## Computed volume per atom and Fermi velocity of selected crystals of space group I4/mmm

For 9 crystals of space group I4/mmm, volume per atom and Fermi velocity were computed at the rev-vdW-DF2 level using VASP 6.6.1 and are summarized in the table. Mean atomic mass is determined by the formula and was not computed.

| crystal | mean atomic mass (u) | volume per atom (Å³) | mean Fermi velocity (×10⁵ m/s) |
|---|---|---|---|
| PdBi2 | 175 | 24.806 | 8.59 |
| TaNiGe2 | 96 | 14.873 | 2.76 |
| TaGa2Ni | 95 | 14.705 | 2.23 |
| Rb | 85 | 85.646 | 7.24 |
| Br | 80 | 28.334 | 12.22 |
| TiGe3 | 66 | 17.301 | 4.68 |
| AgF | 63 | 15.560 | 2.27 |
| SiGe2 | 58 | 18.577 | 11.02 |
| CaSi2 | 32 | 23.005 | 6.53 |

In most cases the Fermi velocity is higher where the volume per atom is larger. Rb deviates from this trend: its volume per atom (85.646 Å³) exceeds that of SiGe2 (18.577 Å³), yet its Fermi velocity (7.24 ×10⁵ m/s) is lower than that of SiGe2 (11.02 ×10⁵ m/s). Rb has the largest volume per atom in the table (85.646 Å³), and TaGa2Ni has the smallest volume per atom (14.705 Å³).